**Maximum shift of a host atom and defect formation energy for a set of point defects in crystals that contain aluminium**

I calculated the maximum shift of a host atom and defect formation energy of 13 point defects in crystals that contain aluminium with PET-OMat-S, using UPET, and collected the results in the table below.

| crystal | crystal structure | defect | max. shift of a host atom (Å) | defect formation energy (eV) |
|---|---|---|---|---|
| ScAlGaN3 | P3m1 | Ga-on-Sc antisite, cell of 24 atoms | 0.04 | 3.708 |
| AlP | Imm2 | P vacancy, −1% biaxial strain in the (110) plane, cell of 31 atoms | 0.22 | 2.441 |
| AlGaSbAs | P3m1 | Ga vacancy, cell of 35 atoms | 0.39 | 2.675 |
| TiAl3 | C2/m | Al vacancy (next to 12 Al), cell of 23 atoms | 0.11 | 0.540 |
| Al4GaInP6 | C222 | P vacancy (next to 4 Al), cell of 23 atoms | 0.37 | 3.813 |
| Al2S3 | Cc | Cu interstitial, cell of 31 atoms | 0.16 | 0.494 |
| AlGa3In2P6 | P3m1 | Ga vacancy (site 2 of 3), cell of 35 atoms | 0.08 | 4.186 |
| InAlSb2 | P3m1 | Sb vacancy (next to 1 Al and 3 In), cell of 35 atoms | 0.54 | 2.036 |
| Al5InAs6 | Cm | Li interstitial, cell of 25 atoms | 0.10 | -0.115 |
| AlInSbN | P3m1 | Sb vacancy, cell of 35 atoms | 0.50 | 0.483 |
| Al3AsP2 | P3m1 | Al vacancy (next to 3 As and 1 P), cell of 23 atoms | 0.17 | 3.990 |
| AlInO3 | R3m | Al interstitial, cell of 36 atoms | 1.15 | 2.442 |
| Al2Ru | Fddd | Ru vacancy, cell of 23 atoms | 0.08 | 1.026 |

I find the highest defect formation energy for the Ga vacancy in AlGa3In2P6 (4.186 eV) and the lowest defect formation energy for the Li interstitial in Al5InAs6 (-0.115 eV). In this table I see no clear relation between the defect formation energy and the maximum shift of a host atom. For the P vacancy in AlP I get a defect formation energy of 2.441 eV and for the Al interstitial in AlInO3 one of 2.442 eV, nearly the same. The maximum shift of a host atom, however, is 0.22 Å for the P vacancy in AlP and 1.15 Å for the Al interstitial in AlInO3. These are neutral defects. Any atom added or removed is taken from or given to the pure element.